Calculated volume per atom and density, crystals of space group R3

The following table holds volume per atom and density of 8 crystals of space group R3, as computed with SevenNet-0 in SevenNet. Unlike the other columns, the mean atomic mass is read off the formula rather than computed.

```
crystal     mean atomic mass (u)  volume per atom (Å³)  density (g/cm³)
Sc2TaNbSe6                    84                  22.9             6.07
La2ScBiO6                     63                  15.8             6.58
Pd4SeS7                       61                  17.6             5.73
LuY3O6                        54                  14.6             6.11
Hf3Si3N8                      52                  12.0             7.25
In2GeSnO6                     52                  13.3             6.44
Co3PdSi4                      49                  11.8             6.96
TiFe3O6                       31                  10.7             4.82
```

For the density, Hf3Si3N8 leads the table with 7.25 g/cm³, and TiFe3O6 comes last with 4.82 g/cm³. We find no clear link between the density and the volume per atom for these crystals. A crystal's density equals its mean atomic mass divided by its volume per atom. Taking the mass in u and the volume in Å³, a factor of 1.6605 yields the density in g/cm³. The density hardly separates Sc2TaNbSe6 (6.07 g/cm³) from LuY3O6 (6.11 g/cm³). The volume per atom does, with 22.9 Å³ against 14.6 Å³.